### Results for crystals of space group P-3m1: band gaps

Using GPAW, the band gaps of 10 crystals of space group P-3m1 were calculated with HSE06@PBE. The results are tabulated below. All structures had previously been relaxed using rev-vdW-DF2. The mean atomic mass is derived from the chemical formula rather than from the calculations.

| crystal | band gap (eV) | mean atomic mass (u) |
|---|---|---|
| Pb2Bi2Se5 | 0.79 | 136 |
| CdGe2I6 | 2.52 | 113 |
| WMoSe4 | 1.31 | 99 |
| Ge3I4Br2 | 1.82 | 98 |
| PtSnS4 | 1.30 | 74 |
| ZrPtS4 | 1.21 | 69 |
| WMoS4 | 1.39 | 68 |
| WMoO4 | 1.17 | 57 |
| Ga2Cd2O5 | 2.00 | 49 |
| Si3H | 1.49 | 21 |

Within this set, the mean atomic mass and the band gap vary without a clear connection. No monotonic trend in band gap is found down the group in the series WMoO4 1.17 eV, WMoS4 1.39 eV, WMoSe4 1.31 eV, in which only one element is varied.